Band gap, surface energy, ionisation energy and electron affinity of films that contain oxygen

For 9 films that contain oxygen, the band gap, surface energy, ionisation energy and electron affinity were calculated with PBEsol using GPAW, and the results are given below.

```
crystal           crystal structure    film  band gap (eV)  surface energy (J/m²)  ionisation energy (eV)  electron affinity (eV)
Al3Cu2AgO6(100)                C2/m  12.9 Å           0.49                  2.838                   5.596                    5.10
SrZrO3(100)                    Pnma  11.6 Å           3.59                  1.248                   5.927                    2.34
In2O3(100)                     Pbcn   4.0 Å           0.94                  1.219                   6.123                    5.18
ZnWO4(001)                     P2/c   7.4 Å           2.04                  1.171                   7.593                    5.56
Ba2CaMoO6(110)                Fm-3m   8.9 Å           1.88                  0.962                   5.160                    3.28
MgZnCdO3(11-20)                P3m1   8.3 Å           1.20                  0.950                   5.629                    4.43
HfTiO4(100)                   I-4m2   3.9 Å           3.69                  0.736                   7.230                    3.54
TaNbAg2O6(11-20)                R-3   5.5 Å           2.25                  0.645                   5.709                    3.45
CaCdS2O8(010)                  Amm2   6.9 Å           3.87                  0.221                   7.603                    3.73
```

- Crystals with a higher surface energy mostly had a smaller band gap.
- SrZrO3(100) was an exception when compared with MgZnCdO3(11-20). Its surface energy was higher, 1.248 J/m² against 0.950 J/m², and yet its band gap was larger, 3.59 eV against 1.20 eV.
- The calculated band gap was largest for CaCdS2O8(010) (3.87 eV) and smallest for Al3Cu2AgO6(100) (0.49 eV).